Crystals that contain aluminium and their band gap, mean nearest-neighbour distance and density

The table below lists band gap, mean nearest-neighbour distance and density for 10 crystals that contain aluminium, all calculated at the r2SCAN+D3(BJ)-ATM level with the unnamed code.

| crystal | structure | band gap (eV) | mean nearest-neighbour distance (Å) | density (g/cm³) |
|---|---|---|---|---|
| Al3InAs4 | P-43m | 1.913 | 2.4778 | 4.3 |
| AlInP2 | P-4m2 | 1.897 | 2.4184 | 3.7 |
| AlIn2N3 | Cm | 1.096 | 1.9954 | 6.1 |
| AlGaPN | P3m1 | 0.000 | 2.0287 | 3.8 |
| MgAl2O4 | spinel | 6.262 | 1.9170 | 3.6 |
| Al2InSb3 | Cm | 1.186 | 2.6834 | 4.8 |
| Al3InN4 | P3m1 | 1.853 | 1.9060 | 4.5 |
| ScAlIn2O6 | Cm | 3.118 | 1.9755 | 5.6 |
| ZnAlInO4 | R3m | 2.435 | 1.9406 | 5.8 |
| AlI3O9 | P6_3 | 3.988 | 1.8211 | 5.0 |

As far as this table goes, knowing the density says little about the mean nearest-neighbour distance.